**Crystals of space group Amm2 compared by mean nearest-neighbour distance, band gap and effective electron mass**

Below are mean nearest-neighbour distance, band gap and effective electron mass for 6 crystals of space group Amm2. All numbers come from PBE calculations run in ABINIT 10.8.3.

```
crystal     mean nearest-neighbour distance (Å)  band gap (eV)  electron mass (mₑ)
CsRbSr2Cl6                                 3.01            5.2               0.432
Ag5PS4Cl2                                  2.36            1.3               0.233
CsNbO3                                     2.09            3.8               1.023
BaZr2SnO6                                  2.15            3.2               0.722
NaLiCl2O8                                  1.60            5.3               0.716
MgZn2CdO4                                  2.01            0.8               0.190
```

At 3.01 Å, the mean nearest-neighbour distance of CsRbSr2Cl6 is the largest in the set, while NaLiCl2O8 sits at the bottom with 1.60 Å. Within this set, the effective electron mass cannot be read off from the mean nearest-neighbour distance.